Consider the 8 crystals that contain sodium in the table below, whose volume per atom and maximum atomic spin moment have been obtained from PBEsol calculations run in GPAW.

| crystal | volume per atom (Å³) | max. spin moment of an atom (μB) |
|---|---|---|
| NaCeTi2O6 (Fm-3m) | 11.41 | 0.825 |
| NaNiF3 (cubic perovskite) | 11.99 | 1.518 |
| NaVMnF6 (P4_2nm) | 12.82 | 4.416 |
| NaNiAgF4 (I4mm) | 13.03 | 1.702 |
| KNaCoF4 (I4mm) | 14.10 | 2.614 |
| Na2MnF4 (I4/mmm) | 14.47 | 4.358 |
| KNaFeF4 (I4mm) | 14.78 | 3.461 |
| KNaVF6 (F-43m) | 15.46 | 0.945 |

Of all the crystals in the table, KNaVF6 has the largest volume per atom, 15.46 Å³, and NaCeTi2O6 the smallest, 11.41 Å³. The volume per atom does not follow the maximum atomic spin moment in any obvious way here. The 3 crystals that contain potassium have a mean volume per atom of 14.78 Å³, while the others average 12.74 Å³.